### Table of density, effective hole mass and band gap for crystals of space group Cmmm

Here are calculated density, effective hole mass and band gap for 7 crystals of space group Cmmm. The calculations were done with PBE+D3(BJ) in VASP.

```
crystal,density (g/cm³),hole mass (mₑ),band gap (eV)
NbSbCl8,3.1,0.77,0.789
TiBr2F2,3.3,1.10,0.541
TaSbCl8,3.6,0.83,1.088
LiAlBr4,4.0,1.09,2.395
LiGaBr4,4.4,1.09,1.117
LiInBr4,4.5,1.18,1.508
TaSbF8,5.2,1.95,2.443
```

I see a general tendency for a higher density to go with a larger effective hole mass. One exception is LiAlBr4: its density is higher than that of TiBr2F2 (4.0 g/cm³ against 3.3 g/cm³), yet its effective hole mass is smaller (1.09 mₑ against 1.10 mₑ). Of all entries, TaSbF8 has the largest effective hole mass, at 1.95 mₑ, and NbSbCl8 has the smallest, at 0.77 mₑ.